### Table of work function and maximum atomic spin moment for films that contain chromium

This table covers 16 films that contain chromium. Listed are work function and maximum atomic spin moment, calculated at the PBE level with VASP. Before the calculations, each structure was relaxed with PBEsol.

```
crystal,crystal structure,film,work function (eV),max. spin moment of an atom (μB)
Mn3CrTe4(10-10),P-3m1,3.6 Å,4.4,3.72
Y4CrNi3(001),–,"11 Å, Cr at the surface",3.2,3.71
CrTe(10-10),NiAs type,14.0 Å,4.5,3.70
CrPdSiSb(10-10),–,"7 Å, Si at the surface",4.4,3.07
CrPdSb2(10-10),–,"7 Å, Sb at the surface",4.7,3.06
CrNi3(100),I4/mmm,6.9 Å,4.7,2.90
CrPdSbAs(10-10),–,"7 Å, As at the surface",4.8,2.88
TaCrO4(010),Cmmm,13.1 Å,5.2,2.81
ZrCrN2(110),P4/mmm,8.8 Å,2.8,2.80
CrFeNiCu(110),P4mm,3.4 Å,4.5,2.80
CrPdSbP(10-10),–,"7 Å, P at the surface",4.8,2.74
CrO2(001),P4_2/mnm,7.2 Å,6.0,2.67
Cr2SeO3(100),–,"9 Å, Se at the surface",5.3,2.43
CrRu2Si(110),Heusler,8.3 Å,4.7,2.20
CrMoSi2(001),P2_1,14.1 Å,4.1,1.43
TaCrC2(10-10),R-3m,5.3 Å,4.4,0.85
```

Knowing work function gives no clear indication of maximum atomic spin moment for these crystals. Maximum atomic spin moment is largest for Mn3CrTe4(10-10) (3.72 μB) and smallest for TaCrC2(10-10) (0.85 μB).